For 7 crystals that contain thallium, the maximum zone-centre phonon frequency without LO shift, minimum optical phonon frequency, density and minimum direct gap given below were calculated with LDA using VASP 6.6.1.

| crystal | structure | max. phonon at Γ, no LO shift (cm⁻¹) | min. optical phonon at Γ (cm⁻¹) | density (g/cm³) | minimum direct gap (eV) |
|---|---|---|---|---|---|
| MgZrTlIr | F-43m | 283.48 | 122 | 12.070 | 1.1 |
| Cs2TlBiF6 | Fm-3m | 471.13 | −89 | 6.072 | 2.3 |
| Tl2ICl | R-3m | 119.62 | 41 | 7.033 | 1.5 |
| NaTlF4 | R-3m | 451.34 | 106 | 6.561 | 3.1 |
| KTlH4N2 | Pm | 3384.10 | −298 | 4.653 | 1.4 |
| Tl2TeCl6 | Fm-3m | 310.55 | −45 | 5.378 | 2.4 |
| ScTlO2 | R-3m | 519.29 | 35 | 8.422 | 1.1 |

The minimum optical phonon frequency and the density tend to rise together: a higher minimum optical phonon frequency usually means a higher density. NaTlF4 and ScTlO2 go against this tendency: NaTlF4 has the higher minimum optical phonon frequency (106 cm⁻¹ against 35 cm⁻¹), yet its density, 6.561 g/cm³, is lower than that of ScTlO2, 8.422 g/cm³. The highest density belongs to MgZrTlIr, at 12.070 g/cm³. The lowest belongs to KTlH4N2, at 4.653 g/cm³.

A slight underestimate of volume is typical of LDA, so its densities come out slightly too high. When a phonon frequency is listed as negative, the frequency is in fact imaginary. This indicates that the structure, in this form, is not stable.